Listed here are 11 point defects in crystals that contain nitrogen with their maximum atomic spin moment, outward shift of the neighbours, defect formation energy and maximum shift of a host atom. I obtained every value from r2SCAN+rVV10 calculations run in the unnamed code.

```json
[
  {"crystal": "ScAlN2", "crystal structure": "P4/mmm", "defect": "Sc vacancy, cell of 63 atoms", "max. spin moment of an atom (μB)": 0.49, "mean outward shift of neighbours (Å)": 0.04, "defect formation energy (eV)": 9.7, "max. shift of a host atom (Å)": 0.251},
  {"crystal": "Sc3Ga2InN6", "crystal structure": "Cm", "defect": "Sc vacancy (site 2 of 3), cell of 23 atoms", "max. spin moment of an atom (μB)": 0.50, "mean outward shift of neighbours (Å)": 0.12, "defect formation energy (eV)": 9.3, "max. shift of a host atom (Å)": 0.201},
  {"crystal": "BN", "crystal structure": "R3m", "defect": "B vacancy, cell of 49 atoms", "max. spin moment of an atom (μB)": 0.44, "mean outward shift of neighbours (Å)": 0.07, "defect formation energy (eV)": 7.6, "max. shift of a host atom (Å)": 0.069},
  {"crystal": "Al3Ga5N8", "crystal structure": "P3m1", "defect": "Ga vacancy (site 5 of 5), cell of 47 atoms", "max. spin moment of an atom (μB)": 0.58, "mean outward shift of neighbours (Å)": 0.18, "defect formation energy (eV)": 7.6, "max. shift of a host atom (Å)": 0.182},
  {"crystal": "Ge2SiN4", "crystal structure": "R3m", "defect": "Ge vacancy (6-fold site), cell of 27 atoms", "max. spin moment of an atom (μB)": 0.53, "mean outward shift of neighbours (Å)": 0.12, "defect formation energy (eV)": 7.1, "max. shift of a host atom (Å)": 0.161},
  {"crystal": "Si3N4", "crystal structure": "P6_3/m", "defect": "N vacancy (site 2 of 2), cell of 41 atoms", "max. spin moment of an atom (μB)": 0.05, "mean outward shift of neighbours (Å)": -0.08, "defect formation energy (eV)": 6.4, "max. shift of a host atom (Å)": 0.084},
  {"crystal": "Sc3Al3GaIn4BN12", "crystal structure": "P3", "defect": "In vacancy (site 3 of 4), cell of 23 atoms", "max. spin moment of an atom (μB)": 0.66, "mean outward shift of neighbours (Å)": 0.01, "defect formation energy (eV)": 6.2, "max. shift of a host atom (Å)": 0.135},
  {"crystal": "Al2GaInN4", "crystal structure": "P-42m", "defect": "In vacancy, cell of 31 atoms", "max. spin moment of an atom (μB)": 0.51, "mean outward shift of neighbours (Å)": 0.03, "defect formation energy (eV)": 5.9, "max. shift of a host atom (Å)": 0.049},
  {"crystal": "ScAl3Ga2N6", "crystal structure": "Cm", "defect": "N vacancy (site 3 of 6), cell of 35 atoms", "max. spin moment of an atom (μB)": 0.14, "mean outward shift of neighbours (Å)": -0.02, "defect formation energy (eV)": 5.5, "max. shift of a host atom (Å)": 0.171},
  {"crystal": "Mg3BN3", "crystal structure": "P4/mmm", "defect": "B vacancy, cell of 55 atoms", "max. spin moment of an atom (μB)": 0.42, "mean outward shift of neighbours (Å)": 0.28, "defect formation energy (eV)": 5.3, "max. shift of a host atom (Å)": 0.283},
  {"crystal": "B6PN5", "crystal structure": "P31m", "defect": "B vacancy (next to 3 N), cell of 35 atoms", "max. spin moment of an atom (μB)": 0.20, "mean outward shift of neighbours (Å)": 0.32, "defect formation energy (eV)": 3.9, "max. shift of a host atom (Å)": 0.454}
]
```

Where the maximum shift of a host atom is larger, the outward shift of the neighbours tends to be larger too. The N vacancy in ScAl3Ga2N6 and the B vacancy in BN go against this: the N vacancy in ScAl3Ga2N6 has the larger maximum shift of a host atom of the two (0.171 Å against 0.069 Å), yet its outward shift of the neighbours is smaller (−0.02 Å against 0.07 Å). Taking only the 4 crystals that contain boron, the mean outward shift of the neighbours is 0.17 Å, compared with 0.06 Å for all other entries. I find the largest value of outward shift of the neighbours for the B vacancy in B6PN5, 0.32 Å, and the smallest for the N vacancy in Si3N4, −0.08 Å. Each defect is neutral, and its energy assumes that atoms are exchanged with the pure elements.